### The maximum atomic spin moment and formation energy of crystals that contain iron

This step of the workflow collects the maximum atomic spin moment and formation energy of 15 crystals that contain iron, each calculated with PBE+U using VASP 6.6.1.

| crystal | max. spin moment of an atom (μB) | formation energy (eV/atom) |
|---|---|---|
| NaFeCuF6 (P321) | 4.41 | -2.465 |
| Rb2NaFeF6 (Fm-3m) | 4.42 | -2.969 |
| KFeSiO4 (Pna2_1) | 4.26 | -2.509 |
| Na2VFeO4 (C2) | 4.30 | -2.072 |
| TlCdFeF6 (P-31c) | 4.41 | -2.425 |
| V2FeF9 (P-3m1) | 4.45 | -3.043 |
| Ba3Fe2WO9 (P6_3mc) | 4.22 | -2.587 |
| InFeF4 (C2/c) | 4.40 | -2.446 |
| CsFeNiF5 (Imma) | 3.77 | -2.580 |
| Rb4Fe2NiO6 (C2/m) | 3.00 | -1.510 |
| GdFe2Ni6Si3 (C2/c) | 6.91 | -0.496 |
| Mg3FeIrO6 (R-3c) | 4.20 | -1.951 |
| Na3FeAgO3 (Cc) | 3.69 | -1.312 |
| BaV2Fe2O9 (Cmc2_1) | 4.19 | -2.207 |
| FeCo3Cu3O8 (R-3m) | 4.30 | -1.100 |

Knowing the maximum atomic spin moment of a crystal in this set says little about its formation energy. For Ba3Fe2WO9 the maximum atomic spin moment is 4.22 μB, and for FeCo3Cu3O8 it is 4.30 μB, which is almost the same. The formation energy, on the other hand, is -2.587 eV/atom for Ba3Fe2WO9 and -1.100 eV/atom for FeCo3Cu3O8.